The values in this table are mean nearest-neighbour distance and maximum atomic spin moment for 13 crystals that contain nickel, calculated in VASP at the PBE level. The mean atomic mass in the table is not a calculated result. It follows directly from the formula.

```
crystal	mean nearest-neighbour distance (Å)	max. spin moment of an atom (μB)	mean atomic mass (u)
NiIr2 (CdI2 type)	2.5993	0.173	147.71
NiCu (P3m1)	2.5039	0.456	61.12
CdNiAu3Se4 (P-43m)	2.5582	0.511	119.77
K2NiAgF6 (Fm-3m)	2.1869	1.075	35.87
ZrTiNi2O6 (R3)	1.9809	1.551	35.25
NiSnO3 (R-3)	2.0680	1.560	45.08
FeCo2Ni (R3m)	2.4721	2.443	58.10
FeNi6 (C2/m)	2.4873	2.717	58.29
FeCo2NiPt4 (P-4m2)	2.6093	2.927	126.59
MnAlNi6 (P4/mmm)	2.5166	3.211	54.26
Fe2NiNO (I4mm)	1.9385	3.450	40.08
MnFe2Ni7Pt2 (Pmmm)	2.5408	3.517	80.64
Mn2CdNi (P4/mmm)	2.6343	3.652	70.24
```

- Mn2CdNi has the largest mean nearest-neighbour distance, at 2.6343 Å, while Fe2NiNO has the smallest, at 1.9385 Å.
- The mean nearest-neighbour distance and the mean atomic mass broadly move together here. A larger mean nearest-neighbour distance usually means a higher mean atomic mass, though not in every case.
- MnAlNi6 and FeNi6 are a case where the trend breaks. Although MnAlNi6 has the larger mean nearest-neighbour distance, at 2.5166 Å versus 2.4873 Å, its mean atomic mass is lower, at 54.26 u versus 58.29 u.